Below you'll find band gap, ionisation energy and electron affinity for 11 films with (100) faces that contain tellurium. These are calculated values. I used the unnamed code with PBEsol.

```
crystal            crystal structure                     film  band gap (eV)  ionisation energy (eV)  electron affinity (eV)
Pb3Te2S(100)                  I4/mmm                    4.5 Å           1.10                    4.76                    3.67
Cd4HgTe5(100)                    I-4                   15.4 Å           0.75                    5.13                    4.38
Zn5Te2S3(100)                     C2                    8.9 Å           1.27                    5.42                    4.15
MgZn2Te3(100)                   Imm2                    6.5 Å           1.69                    5.35                    3.66
ZnCd2Te3(100)                   Imm2                    4.5 Å           2.09                    5.36                    3.28
Zn2CdTe3(100)                  I-4m2                    4.4 Å           2.05                    5.29                    3.25
Cd4HgTe4Se(100)                 Imm2                    4.5 Å           1.80                    5.37                    3.57
Mg5Zn10Te9S6(100)                  –   11 Å, S at the surface           1.34                    5.41                    4.07
Hf2Ti2TeO7(100)                    –  12 Å, Te at the surface           0.51                    5.14                    4.63
Zn3Hg3Te2Se4(100)                  –  11 Å, Te at the surface           0.47                    4.85                    4.38
MgZn2Hg2Te5(100)               I-4m2                    4.5 Å           1.48                    5.12                    3.64
```

Hf2Ti2TeO7(100) has the largest electron affinity, at 4.63 eV. Zn2CdTe3(100) has the smallest, at 3.25 eV. Crystals with a larger electron affinity mostly have a smaller band gap. It's a tendency, not a rule. It doesn't hold for every pair. Zn5Te2S3(100) has an electron affinity of 4.15 eV and Pb3Te2S(100) one of 3.67 eV. Still, the band gap of Zn5Te2S3(100) (1.27 eV) is larger than that of Pb3Te2S(100) (1.10 eV). The 4 crystals that contain cadmium have a mean electron affinity of 3.62 eV. The others average 4.03 eV.